Below are the maximum atomic spin moment and maximum gap near the Fermi level of 10 point defects in crystals that contain oxygen. They were calculated with the unnamed plane-wave code, using HSE06.

| crystal | crystal structure | defect | max. spin moment of an atom (μB) | max. gap near the Fermi level (eV) |
|---|---|---|---|---|
| AuO | P2_1/c | N-doped, cell of 32 atoms | 0.661 | 1.0 |
| Ta2O5 | Cmmm | Pd-doped, cell of 28 atoms | 0.356 | 1.4 |
| TiBi2O5 | Cmc2_1 | P-doped, cell of 32 atoms | 0.472 | 1.5 |
| ZrO2 | P4_2/nmc | Au-doped, cell of 48 atoms | 0.373 | 1.9 |
| LaVO4 | P2_1/c | Ti-doped, cell of 24 atoms | 0.723 | 2.9 |
| LiNbO3 | R-3 | Ru-doped, cell of 40 atoms | 1.722 | 3.1 |
| LiO | P6_3/mmc | Zn-doped, cell of 72 atoms | 0.073 | 3.1 |
| ScVO4 | I4_1/a | 10% Pb | 0.161 | 3.5 |
| CaAl2O4 | P2_1/m | Ag-doped, cell of 28 atoms | 0.491 | 3.6 |
| MgAl2O4 | Cmcm | Zn-doped, cell of 70 atoms | 0.577 | 5.6 |

At 5.6 eV, Zn-doped MgAl2O4 showed the largest maximum gap near the Fermi level of the table. N-doped AuO showed the smallest maximum gap near the Fermi level, at 1.0 eV. Comparing maximum gap near the Fermi level with maximum atomic spin moment for these crystals gave no clear tendency in either direction.